# Computed volume per atom and density for crystals that contain tin

The table below collects the volume per atom and density for 11 crystals that contain tin, computed with PBEsol+D3(BJ) in VASP. Mean atomic mass is different: there is no calculation behind it, just the chemical formula.

| crystal | structure | volume per atom (Å³) | mean atomic mass (u) | density (g/cm³) |
|---|---|---|---|---|
| CsSnI3 | cubic perovskite | 43.7 | 126 | 4.80 |
| Li3Sn | Fm-3m | 15.9 | 35 | 3.65 |
| SnO2 | I4_1/amd | 13.6 | 50 | 6.13 |
| SnSe2 | CdI2 type | 23.9 | 92 | 6.40 |
| Cs2SnBr6 | Fm-3m | 32.2 | 96 | 4.94 |
| SnO2 | rutile | 12.0 | 50 | 6.93 |
| CdSnTe2 | R-3m | 27.8 | 122 | 7.27 |
| SnSe | Pnma | 24.5 | 99 | 6.70 |
| SnTe | rock salt | 29.8 | 123 | 6.87 |
| SnTe3 | Fm-3m | 25.8 | 125 | 8.06 |
| SnO2 | fluorite | 10.8 | 50 | 7.71 |

Nothing in the table has a volume per atom above that of CsSnI3, 43.7 Å³, or below that of SnO2 (fluorite), 10.8 Å³. As a rough rule in this table, a larger volume per atom goes along with a higher mean atomic mass, with some exceptions.

Take Cs2SnBr6 and SnTe3, though. The volume per atom of Cs2SnBr6 is larger, 32.2 Å³ to 25.8 Å³, but its mean atomic mass, at 96 u, is lower than the 125 u of SnTe3. Look also at Li3Sn and SnO2 (rutile). With 15.9 Å³ against 12.0 Å³, Li3Sn has the larger volume per atom, but its mean atomic mass of 35 u is lower than the 50 u of SnO2 (rutile), so this pair breaks the tendency as well. Here's one grouping: 3 crystals that contain oxygen, with a mean volume per atom of 12.1 Å³, and the others, with a mean of 27.9 Å³.